Below are calculated values of the volume per atom and density for 10 crystals that contain zirconium. The method is LDA, and the program is CP2K. The column with the mean atomic mass is not a computed result. It is derived from the formula.

```
crystal            mean atomic mass (u)  volume per atom (Å³)  density (g/cm³)
Zr2TiMoTe8 (P2/m)                112.26                26.418            7.056
ZrTe (WC type)                   109.41                23.112            7.861
ZrTeSe (P3m1)                     99.27                26.270            6.275
ZrSnSe4 (I-4)                     87.64                28.887            5.038
ZrSnSe3S (Cm)                     79.82                23.907            5.544
Zr6Al2CO (C2/m)                   62.93                16.817            6.214
Zr2CO (P4/mmm)                    52.61                11.902            7.340
ZrNCl (Pmmn)                      46.89                18.564            4.195
ZrTiO4 (P-4m2)                    33.85                10.061            5.587
ZrTiO4 (C2/m)                     33.85                12.492            4.499
```

As a tendency, the mean atomic mass is higher in crystals whose volume per atom is larger. This does not hold for every pair. The tendency fails for ZrSnSe4 and ZrTe. Of the two, ZrSnSe4 has the larger volume per atom, with 28.887 Å³ against 23.112 Å³. But the mean atomic mass of ZrSnSe4 is lower: 87.64 u against 109.41 u. Among the crystals, 4 contain oxygen. Their mean volume per atom is 12.818 Å³, against 24.526 Å³ for the rest. Of all crystals in the table, ZrSnSe4 has the largest volume per atom, at 28.887 Å³. The smallest volume per atom belongs to ZrTiO4 (P-4m2), at 10.061 Å³.